### Table of substitution energy and maximum gap near the Fermi level for point defects in crystals that contain sulfur

Listed are 7 point defects in crystals that contain sulfur with their substitution energy and maximum gap near the Fermi level, all calculated with r2SCAN as implemented in VASP.

```
crystal      crystal structure                      defect  substitution energy (eV)  max. gap near the Fermi level (eV)
In2Ag2Se3S                  C2   O-doped, cell of 32 atoms                     −0.61                                0.41
AlAgHg2S4                I-42m  Cd-doped, cell of 40 atoms                     −0.18                                0.79
Mg2Zn4Te3S3                 Cm  Au-doped, cell of 36 atoms                      1.86                                1.06
CdAg2SiS4               Pmn2_1  Cl-doped, cell of 32 atoms                      1.27                                1.37
MgHgS2                      Cm  Zn-doped, cell of 32 atoms                      1.40                                1.42
Zn2GaCuS4                I-42m  Ag-doped, cell of 32 atoms                      2.12                                1.74
MgZn2CdS4                 P3m1  Ag-doped, cell of 32 atoms                      2.02                                1.99
```

Crystals with a higher substitution energy mostly have a larger maximum gap near the Fermi level as well, though not without exception. The tendency does not hold for Au-doped Mg2Zn4Te3S3 and Cl-doped CdAg2SiS4. With a higher substitution energy (1.86 eV against 1.27 eV), Au-doped Mg2Zn4Te3S3 still has a smaller maximum gap near the Fermi level (1.06 eV against 1.37 eV).

Defect energies are given for neutral defects, with atoms exchanged with the pure elements.